Here we collect 6 point defects in crystals that contain nitrogen and list their maximum gap near the Fermi level, distance to the site's neighbours and change in volume per atom. All values were calculated with r2SCAN+D3(BJ)-ATM, using the unnamed plane-wave code.

| crystal | crystal structure | defect | max. gap near the Fermi level (eV) | mean distance to neighbours (Å) | change in volume (%) |
|---|---|---|---|---|---|
| CuBC4N4 | P-43m | Cd-doped, cell of 40 atoms | 3.024 | 2.16 | 4.1 |
| AlN | wurtzite | Nb-doped, cell of 48 atoms | 2.982 | 2.10 | 1.5 |
| Mg2TaN3 | C2/m | Sn-doped, cell of 36 atoms | 1.874 | 2.18 | 0.9 |
| GaN | wurtzite | 2.78% Re | 2.400 | 2.02 | 0.6 |
| InN | wurtzite | Nb-doped, cell of 36 atoms | 0.324 | 1.97 | 0.6 |
| Sc3GaN4 | R-3m | O-doped, cell of 32 atoms | 0.946 | 2.25 | -0.1 |

You will see that change in volume per atom and maximum gap near the Fermi level tend to rise together: where the change in volume per atom is larger, the maximum gap near the Fermi level is mostly larger as well. Sn-doped Mg2TaN3 and GaN with 2.78% Re run against this: Sn-doped Mg2TaN3 has the larger change in volume per atom (0.9 % against 0.6 %), yet its maximum gap near the Fermi level is smaller (1.874 eV against 2.400 eV). The largest maximum gap near the Fermi level in the table belongs to Cd-doped CuBC4N4, at 3.024 eV, and the smallest to Nb-doped InN, at 0.324 eV.